### Computed density and band gap of crystals of space group I-42m

The table below lists the density and band gap of 9 crystals of space group I-42m, calculated with PBEsol in VASP 6.6.1. These calculations did not establish whether every crystal listed could be made. Some of them existed only on paper.

| crystal | density (g/cm³) | band gap (eV) |
|---|---|---|
| MgCu2SiSe4 | 4.8 | 0.8 |
| KYSi2O6 | 5.0 | 3.7 |
| In8As7P | 5.5 | 0.0 |
| RbAg2SbTe4 | 5.5 | 0.0 |
| ScHf2AgO6 | 8.3 | 1.9 |
| Li2HgPbTe4 | 5.9 | 0.0 |
| GaCu2AgSe4 | 5.9 | 0.0 |
| HfAl2PbO6 | 8.7 | 2.4 |
| BaSrPb2S6 | 4.9 | 0.0 |

The upper end of the density range was 8.7 g/cm³, for HfAl2PbO6. The lower end was 4.8 g/cm³, for MgCu2SiSe4. Sorting the entries by density did not bring any order into the band gap. Of the entries, 3 contain oxygen. Their mean density was 7.3 g/cm³, against 5.4 g/cm³ for the others.